For 6 films that contain carbon, the table gives the ionisation energy and minimum direct gap as calculated with HSE06@PBE in GPAW. We relax the crystal structures with r2SCAN before these calculations.

| crystal | crystal structure | film | ionisation energy (eV) | minimum direct gap (eV) |
|---|---|---|---|---|
| Cs2PtC2(11-20) | P-3m1 | 11.5 Å | 2.6 | 1.9 |
| K2PtC2(11-20) | P-3m1 | 7.8 Å | 3.4 | 1.2 |
| LaCO(010) | C2/m | 5.9 Å | 5.1 | 4.4 |
| SiC(10-10) | wurtzite | 8.0 Å, H-capped | 5.6 | 4.2 |
| LiC(100) | Immm | 5.4 Å | 6.8 | 4.6 |
| CO2(100) | P4_12_12 | 8.1 Å | 9.6 | 6.9 |

- The table places CO2(100) at one end of the minimum direct gap range, with 6.9 eV, and K2PtC2(11-20) at the other, with 1.2 eV.
- As a rule, where the minimum direct gap is larger, the ionisation energy is higher too.
- Compare Cs2PtC2(11-20) with K2PtC2(11-20): Cs2PtC2(11-20) has the larger minimum direct gap, 1.9 eV against 1.2 eV, while its ionisation energy of 2.6 eV is lower than the 3.4 eV of K2PtC2(11-20).